**Point defects in crystals that contain carbon compared by density of states near the Fermi level and outward shift of the neighbours**

For this exercise we calculated the density of states near the Fermi level and outward shift of the neighbours of 6 point defects in crystals that contain carbon with LDA, using Quantum ESPRESSO 7.5, and collected the results in the table.

| crystal | crystal structure | defect | DOS within 0.4 eV of the Fermi level (states/eV per atom) | mean outward shift of neighbours (Å) |
|---|---|---|---|---|
| Si4Ge2SnC3 | R3m | Si vacancy (site 3 of 4), cell of 29 atoms | 0.260 | 0.38 |
| Si2GeC | R3m | Si vacancy (4-fold site), cell of 27 atoms | 0.156 | 0.15 |
| ZrHfC2 | Pmmn | Hf vacancy, cell of 31 atoms | 0.255 | 0.10 |
| Ti4CN3 | Pmmm | N-on-C antisite, cell of 32 atoms | 0.378 | 0.01 |
| VBC | P-6m2 | C vacancy, cell of 35 atoms | 0.588 | 0.00 |
| Ti4AlInC2 | P-6m2 | In vacancy, cell of 31 atoms | 0.490 | 0.00 |

- Of the crystals in the table, the C vacancy in VBC has the highest density of states near the Fermi level, 0.588 states/eV per atom, and the Si vacancy in Si2GeC has the lowest, 0.156 states/eV per atom.
- Compare the outward shift of the neighbours with the density of states near the Fermi level: where the first is larger, the second is usually lower.
- The tendency does not hold for the Si vacancy in Si4Ge2SnC3 and the Si vacancy in Si2GeC. The outward shift of the neighbours of the Si vacancy in Si4Ge2SnC3 is larger, 0.38 Å against 0.15 Å, but its density of states near the Fermi level, 0.260 states/eV per atom, is higher than that of the Si vacancy in Si2GeC, 0.156 states/eV per atom.